For 9 films that contain lanthanum, we calculated the mean nearest-neighbour distance, work function, density of states near the Fermi level and surface energy with LDA in CP2K, and the results are collected below.

| crystal | crystal structure | film | mean nearest-neighbour distance (Å) | work function (eV) | DOS within 0.2 eV of the Fermi level (states/eV per atom) | surface energy (J/m²) |
|---|---|---|---|---|---|---|
| LaC2(110) | I4/mmm | 16.8 Å | 1.73 | 2.768 | 0.314 | 0.78 |
| LaAl2Ge2(11-20) | P-3m1 | 6.4 Å | 2.61 | 3.812 | 0.322 | 1.07 |
| LaB6(110) | Pm-3m | 5.8 Å | 1.85 | 5.208 | 0.433 | 3.20 |
| LaNi2Ge2(100) | I4/mmm | 8.3 Å | 2.42 | 3.980 | 0.651 | 1.54 |
| LaNi2P2(100) | I4/mmm | 8.0 Å | 2.32 | 4.071 | 0.651 | 1.56 |
| LaCo2B2(100) | I4/mmm | 7.1 Å | 2.10 | 4.237 | 0.754 | 2.62 |
| LaNi2Si(11-20) | R-3m | 8.0 Å | 2.42 | 3.918 | 0.797 | 1.76 |
| LaHg2(11-20) | P6/mmm | 12.5 Å | 3.01 | 4.186 | 0.800 | 1.12 |
| La2Ni2I(11-20) | P-6m2 | 8.1 Å | 2.69 | 3.264 | 1.099 | 1.14 |

There is a general tendency here: where the density of states near the Fermi level is higher, the mean nearest-neighbour distance is usually larger as well. This does not hold for LaCo2B2(100) and LaAl2Ge2(11-20). The density of states near the Fermi level of LaCo2B2(100) is higher (0.754 states/eV per atom against 0.322 states/eV per atom), but its mean nearest-neighbour distance of 2.10 Å is smaller than the 2.61 Å of LaAl2Ge2(11-20). In this set, LaC2(110) has the lowest density of states near the Fermi level, at 0.314 states/eV per atom, and La2Ni2I(11-20) the highest density of states near the Fermi level, at 1.099 states/eV per atom. LaNi2Si(11-20) and LaHg2(11-20) have almost the same density of states near the Fermi level (0.797 states/eV per atom and 0.800 states/eV per atom), but their mean nearest-neighbour distance differs clearly: 2.42 Å against 3.01 Å.